For 6 crystals that contain nitrogen, transverse speed of sound, formation energy, Poisson's ratio and longitudinal speed of sound were calculated with PBE+D3(BJ) using Quantum ESPRESSO 7.5. The results are listed below.

| crystal | structure | transverse speed of sound (km/s) | formation energy (eV/atom) | Poisson's ratio | longitudinal speed of sound (km/s) |
|---|---|---|---|---|---|
| AlBPN | R3m | 6.31 | -0.814 | 0.216 | 10.492 |
| AlB2PN2 | Cm | 4.58 | -0.508 | 0.242 | 7.854 |
| B2PN | Cm | 6.21 | -0.397 | 0.258 | 10.866 |
| ZnSiN2 | R3m | 4.36 | -0.564 | 0.282 | 7.910 |
| Al2PN | R3m | 4.57 | -0.687 | 0.285 | 8.338 |
| InN | zinc blende | 2.74 | 0.030 | 0.324 | 5.377 |

The table shows a tendency for transverse speed of sound to be lower where Poisson's ratio is higher. B2PN and AlB2PN2 run against this tendency. B2PN has the higher Poisson's ratio, 0.258 against 0.242, yet its transverse speed of sound is higher: 6.21 km/s against 4.58 km/s. At the top of the transverse speed of sound range is AlBPN with 6.31 km/s. At the bottom is InN with 2.74 km/s.